Overview of crystals of space group R3m that contain carbon with calculated density and basal-plane Drude plasma energy

We calculate the density and basal-plane Drude plasma energy of 6 crystals of space group R3m that contain carbon with PBEsol, using the unnamed code, and collect the values in the table below.

```json
[
  {"crystal": "Zr3CN", "density (g/cm³)": 6.764, "basal-plane Drude plasma energy (eV)": 3.2},
  {"crystal": "TaGeC2", "density (g/cm³)": 8.816, "basal-plane Drude plasma energy (eV)": 3.9},
  {"crystal": "TiTaVC2", "density (g/cm³)": 8.893, "basal-plane Drude plasma energy (eV)": 2.7},
  {"crystal": "TaMoC2", "density (g/cm³)": 9.520, "basal-plane Drude plasma energy (eV)": 4.6},
  {"crystal": "TaNbVC2", "density (g/cm³)": 9.887, "basal-plane Drude plasma energy (eV)": 4.6},
  {"crystal": "TaWC", "density (g/cm³)": 16.115, "basal-plane Drude plasma energy (eV)": 5.7}
]
```

A higher density tends to go with a higher basal-plane Drude plasma energy in this table. The tendency does not hold between TiTaVC2 and Zr3CN: the density is 8.893 g/cm³ for TiTaVC2 and 6.764 g/cm³ for Zr3CN, but the basal-plane Drude plasma energy is 2.7 eV for TiTaVC2 and 3.2 eV for Zr3CN, so TiTaVC2 has the lower basal-plane Drude plasma energy.